### Computed maximum zone-centre phonon frequency without LO shift, minimum direct gap and volume per atom: crystals that contain palladium

Each row of the table below is one of 7 crystals that contain palladium. The columns give the maximum zone-centre phonon frequency without LO shift, minimum direct gap and volume per atom, which we calculated with r2SCAN in VASP.

| crystal | max. phonon at Γ, no LO shift (cm⁻¹) | minimum direct gap (eV) | volume per atom (Å³) |
|---|---|---|---|
| SrPdTe (I4_1md) | 169.2 | 0.570 | 27.273 |
| ZrPdSn (half-Heusler) | 195.6 | 1.282 | 21.452 |
| TiPdSn (half-Heusler) | 218.9 | 1.294 | 19.631 |
| Rb2PdCl4 (P4/mmm) | 317.5 | 1.885 | 32.559 |
| Ag2PdO2 (Immm) | 474.2 | 1.104 | 13.641 |
| Rb2PdF6 (Fm-3m) | 597.2 | 2.712 | 17.151 |
| Sr2PdO3 (Immm) | 627.7 | 0.888 | 15.150 |

As a rule, a higher maximum zone-centre phonon frequency without LO shift went along with a smaller volume per atom in this table. The rule was a tendency, and it had exceptions. Not all crystals followed this. Compared with ZrPdSn, Rb2PdCl4 had a higher maximum zone-centre phonon frequency without LO shift, 317.5 cm⁻¹ against 195.6 cm⁻¹, and still a larger volume per atom, 32.559 Å³ against 21.452 Å³.